The data set covers 14 crystals that contain gallium. For each of them it gives the mean nearest-neighbour distance, Poisson's ratio and minimum optical phonon frequency, calculated with MACE-MPA-0 using MACE.

| crystal | mean nearest-neighbour distance (Å) | Poisson's ratio | min. optical phonon at Γ (cm⁻¹) |
|---|---|---|---|
| VGaC2 (P6_3mc) | 1.92 | 0.3372 | 77.8 |
| NbGaO4 (I-4m2) | 2.00 | 0.3709 | 110.5 |
| ScGaIn2O6 (P-6m2) | 2.06 | 0.3166 | 75.2 |
| Al5GaAs3N3 (P3m1) | 2.08 | 0.3461 | 46.4 |
| ZnGaIn3CdO8 (R3m) | 2.09 | 0.3347 | 78.8 |
| AlGa2P2N (P3m1) | 2.18 | 0.2906 | 80.1 |
| Al3Ga2InP6 (P31m) | 2.40 | 0.2911 | 89.3 |
| AlGaSbP (Pmm2) | 2.47 | 0.2830 | 82.4 |
| Al3Ga4As7 (Cm) | 2.48 | 0.2973 | 63.4 |
| GaIn5SbAs5 (Cm) | 2.64 | 0.3079 | 42.2 |
| GaSb (wurtzite) | 2.68 | 0.2733 | 47.6 |
| LaGaGe (P-6m2) | 2.76 | 0.2374 | -76.9 |
| AlGaBi2 (Pmc2_1) | 2.77 | 0.3295 | 38.0 |
| ScGa3 (Cu3Au type) | 2.92 | 0.2813 | 113.7 |

The highest Poisson's ratio in the table belongs to NbGaO4, at 0.3709, and the lowest to LaGaGe, at 0.2374. On the whole, Poisson's ratio and mean nearest-neighbour distance move in opposite directions: where the Poisson's ratio is higher, the mean nearest-neighbour distance tends to be smaller. Against this tendency, AlGaBi2 has a higher Poisson's ratio than AlGa2P2N (0.3295 against 0.2906) but a larger mean nearest-neighbour distance (2.77 Å against 2.18 Å). Of the entries, 3 contain oxygen. Their mean Poisson's ratio is 0.3407, while the remaining crystals average 0.2977. With Poisson's ratio values of 0.3347 and 0.3295, ZnGaIn3CdO8 and AlGaBi2 are almost alike in this respect. Their mean nearest-neighbour distance, however, differs clearly, at 2.09 Å and 2.77 Å.

Where the table gives a negative phonon frequency, read it as imaginary. This indicates that the structure, in the form used here, is not stable.